We list 11 crystals of three elements in the table below. Each row shows the formation energy, volume per atom and band gap of one crystal. These values were computed with WC in GPAW.

```json
[
  {"crystal": "ZnBeS2", "structure": "P3m1", "formation energy (eV/atom)": -0.93, "volume per atom (Å³)": 16.714, "band gap (eV)": 2.96},
  {"crystal": "PbTiO3", "structure": "cubic perovskite", "formation energy (eV/atom)": -2.34, "volume per atom (Å³)": 12.081, "band gap (eV)": 1.56},
  {"crystal": "HfGeO3", "structure": "cubic perovskite", "formation energy (eV/atom)": -2.14, "volume per atom (Å³)": 13.509, "band gap (eV)": 1.41},
  {"crystal": "Mg4PI5", "structure": "P-62m", "formation energy (eV/atom)": -0.97, "volume per atom (Å³)": 34.342, "band gap (eV)": 1.29},
  {"crystal": "Al3Sb2P", "structure": "I-4m2", "formation energy (eV/atom)": -0.24, "volume per atom (Å³)": 25.929, "band gap (eV)": 0.81},
  {"crystal": "Sc3C2F", "structure": "P-3m1", "formation energy (eV/atom)": -1.38, "volume per atom (Å³)": 12.843, "band gap (eV)": 0.35},
  {"crystal": "Cu2CN2", "structure": "I4/mmm", "formation energy (eV/atom)": 0.40, "volume per atom (Å³)": 12.010, "band gap (eV)": 0.32},
  {"crystal": "Ti2NiW", "structure": "P4/mmm", "formation energy (eV/atom)": -0.22, "volume per atom (Å³)": 14.436, "band gap (eV)": 0.00},
  {"crystal": "TiMoGe4", "structure": "P4/mmm", "formation energy (eV/atom)": -0.31, "volume per atom (Å³)": 15.288, "band gap (eV)": 0.00},
  {"crystal": "YAlAs2", "structure": "P4/mmm", "formation energy (eV/atom)": -0.75, "volume per atom (Å³)": 21.835, "band gap (eV)": 0.00},
  {"crystal": "GaB3Sb4", "structure": "P-43m", "formation energy (eV/atom)": 0.37, "volume per atom (Å³)": 20.224, "band gap (eV)": 0.00}
]
```

As a rule, a larger band gap goes with a lower formation energy in this table. Cu2CN2 and TiMoGe4 form an exception. Cu2CN2 has the larger band gap of the two, with 0.32 eV against 0.00 eV. Its formation energy, however, is higher, with 0.40 eV/atom against -0.31 eV/atom.